# Summary of density and mean nearest-neighbour distance for crystals that contain scandium

Below are 16 crystals that contain scandium. Their density and mean nearest-neighbour distance were calculated using PBEsol as implemented in VASP. The mean atomic mass column is derived from the formula and is not a result of the runs. Bear in mind that some of these crystals exist only on paper, and calculations of this kind do not tell us which can be made.

```
crystal,density (g/cm³),mean nearest-neighbour distance (Å),mean atomic mass (u)
ScInTe2Se (P2/m),6.15,2.8330,98.8
ScAgTeS (Pmm2),5.84,2.5489,78.1
Sc2Au2Se3O3 (C2),7.26,2.1314,76.9
Sc2Hf2Al3 (P6/mmm),6.51,2.8026,75.4
Li2Sc2Te3Se (R3m),3.88,2.6593,70.7
Y3Sc3FeSbP (Pm),5.16,2.7715,67.8
LiScI2N2 (P2_1/c),3.41,2.1144,55.6
ScInCu2W4O16 (C2),7.76,1.8972,53.3
LuSc2TaO7 (C222_1),7.21,2.0221,50.7
Y5ScTa2O14 (C2/m),6.42,2.0784,48.9
YSc2InN4 (Cm),5.88,2.2726,43.7
Sc5Sb2N7 (I-4m2),4.40,2.1326,40.5
MgScGaC2 (P-4m2),3.77,2.2462,32.6
ScBS3 (R-3c),2.69,1.9644,30.4
ScAl4Ga2InO12 (P1),4.65,1.8447,30.0
Sc3Ti2N3O4 (I-4m2),4.17,1.9735,28.1
```

On the whole, the mean atomic mass is higher where the mean nearest-neighbour distance is larger. Compare MgScGaC2 and ScInCu2W4O16: 2.2462 Å against 1.8972 Å for the mean nearest-neighbour distance, but 32.6 u against 53.3 u for the mean atomic mass, so the mean atomic mass of MgScGaC2 is lower despite its larger mean nearest-neighbour distance.